This brief covers 10 crystals that contain gallium. The formation energies in the table come from my PBEsol calculations in ABINIT 10.8.3. The column for mean atomic mass is derived from each formula, not computed. Caveat: calculations of this kind say nothing about whether all of these crystals can be made, and some have only been described on paper.

\begin{tabular}{lrrr}
\hline
crystal & structure & formation energy (eV/atom) & mean atomic mass (u) \\
\hline
Al2GaInSb4 & P3m1 & -0.08 & 90.69 \\
AlGa7Sb2P6 & Pm & -0.28 & 59.03 \\
GaInP2 & Cm & -0.29 & 61.62 \\
Ga3AsP2 & Cm & -0.36 & 57.67 \\
AlGaAsN & P3m1 & -0.38 & 46.41 \\
GaAlP2 & Pmc2\_1 & -0.49 & 39.66 \\
Al2Ga3InN6 & Cm & -0.79 & 38.50 \\
Y2GaN3 & P3m1 & -1.10 & 48.26 \\
KGaSnO4 & P6\_3 & -1.67 & 41.65 \\
AlGaO3 & C2/m & -2.52 & 28.94 \\
\hline
\end{tabular}

Of all entries, Al2GaInSb4 shows the highest formation energy, −0.08 eV/atom. At the other end is AlGaO3, with −2.52 eV/atom. Crystals with a higher mean atomic mass mostly have a higher formation energy as well, though not in every case. Y2GaN3 and GaAlP2 do not fit the tendency. With 48.26 u against 39.66 u, Y2GaN3 has the higher mean atomic mass, while its formation energy of −1.10 eV/atom is lower than the −0.49 eV/atom of GaAlP2. The crystals that contain phosphorus, 4 in number, average −0.35 eV/atom in formation energy, while the rest average −1.09 eV/atom.